# Calculated density of states near the Fermi level and mean nearest-neighbour distance of crystals that contain silicon

The following table summarises calculated density of states near the Fermi level and mean nearest-neighbour distance for 9 crystals that contain silicon, obtained with HISS in the unnamed plane-wave code.

```
crystal,DOS within 0.2 eV of the Fermi level (states/eV per atom),mean nearest-neighbour distance (Å)
TaMoSi (P-62m),0.226,2.5415
Be2Si (antifluorite),0.082,2.2820
ZrTiSi (P-62m),0.382,2.6509
HfTiSi (P-62m),0.337,2.6335
Mo3Si (Pm-3n),0.342,2.4931
WSi2 (I4/mmm),0.047,2.5688
HfTa2SiC4 (P3m1),0.396,2.0037
BaSi2 (CdI2 type),0.168,2.7259
MoSi2 (I4/mmm),0.044,2.5555
```

At 2.7259 Å, the mean nearest-neighbour distance of BaSi2 is largest among these crystals, and at 2.0037 Å, that of HfTa2SiC4 is smallest. The density of states near the Fermi level and the mean nearest-neighbour distance do not appear to be related in any consistent way for these crystals.